The table below summarises the distance to the site's neighbours and change in volume per atom of 9 point defects in crystals that contain tantalum. All values were obtained from r2SCAN+rVV10 calculations performed in the unnamed code.

```
crystal     crystal structure                      defect  mean distance to neighbours (Å)  change in volume (%)
K3TaO8                  I-42m  Cs-doped, cell of 24 atoms                           2.8654                   4.5
TaWMo2N4                P-6m2  Sn-doped, cell of 32 atoms                           2.3845                   2.3
Ta2Si                  I4/mcm  As-doped, cell of 24 atoms                           2.6377                   0.5
TaAl5Rh4               P4/mmm  Ge-doped, cell of 40 atoms                           2.5539                   0.2
Ti3TaSi3Ge               Pmm2  Ga-doped, cell of 32 atoms                           2.7734                  -0.2
HfTa4C5                  R-3m                       20% N                           2.2768                  -0.5
Ta2O5                    Pmmn                    12.5% Pt                           1.9557                  -0.8
HfTaSeS3                 P3m1  Nb-doped, cell of 24 atoms                           2.4839                  -2.0
YTaO4                    C2/c  Zr-doped, cell of 24 atoms                           2.2389                  -2.4
```

Values of the distance to the site's neighbours range from 1.9557 Å for Ta2O5 with 12.5% Pt to 2.8654 Å for Cs-doped K3TaO8. On the whole, the data show a positive tendency, with a larger change in volume per atom mostly found alongside a larger distance to the site's neighbours. Ga-doped Ti3TaSi3Ge and Sn-doped TaWMo2N4 run counter to this tendency. The distance to the site's neighbours of Ga-doped Ti3TaSi3Ge (2.7734 Å) exceeds that of Sn-doped TaWMo2N4 (2.3845 Å), whereas the change in volume per atom of Ga-doped Ti3TaSi3Ge (-0.2 %) is smaller than that of Sn-doped TaWMo2N4 (2.3 %). Another deviation concerns Nb-doped HfTaSeS3 and HfTa4C5 with 20% N. Although the distance to the site's neighbours of Nb-doped HfTaSeS3 is larger (2.4839 Å versus 2.2768 Å), its change in volume per atom is smaller (-2.0 % versus -0.5 %).